# Films that contain nitrogen, calculated surface energy, density of states near the Fermi level and work function

The 11 films that contain nitrogen in the table come with their surface energy, density of states near the Fermi level and work function. These are PBEsol results from SIESTA.

| crystal | crystal structure | film | surface energy (J/m²) | DOS within 0.2 eV of the Fermi level (states/eV per atom) | work function (eV) |
|---|---|---|---|---|---|
| TaNbCN(11-20) | R-3m | 4.7 Å | 3.207 | 0.59 | 3.978 |
| TaVN2(11-20) | P-6m2 | 7.1 Å | 3.485 | 0.41 | 3.817 |
| VMoN2(11-20) | P-6m2 | 5.6 Å | 2.823 | 0.59 | 3.763 |
| ZrTiN(100) | Cmmm | 3.5 Å | 2.361 | 0.71 | 3.225 |
| TiMoN(110) | I4_1md | 4.4 Å | 3.164 | 0.99 | 3.220 |
| Hf4CN(100) | Cmmm | 15.0 Å | 2.740 | 0.59 | 3.135 |
| ZrTiNbN3(11-20) | P3m1 | 4.6 Å | 2.924 | 0.60 | 3.051 |
| HfWN2(11-20) | P-6m2 | 7.3 Å | 1.214 | 0.28 | 2.896 |
| ZrHf2CN2(110) | I4mm | 9.1 Å | 1.806 | 0.20 | 2.438 |
| Zr2HfN3(110) | I4/mmm | 6.8 Å | 1.713 | 0.31 | 2.102 |
| ZrN(001) | rock salt | 9.1 Å | 1.774 | 0.41 | 1.965 |

Crystals with a larger work function mostly have a higher surface energy as well. ZrTiN(100) and ZrTiNbN3(11-20) go against this tendency. ZrTiN(100) has the larger work function (3.225 eV against 3.051 eV), but its surface energy is lower (2.361 J/m² against 2.924 J/m²). VMoN2(11-20) and TiMoN(110) are another exception. VMoN2(11-20) has the larger work function, with 3.763 eV against 3.220 eV. Yet its surface energy is lower, with 2.823 J/m² against 3.164 J/m².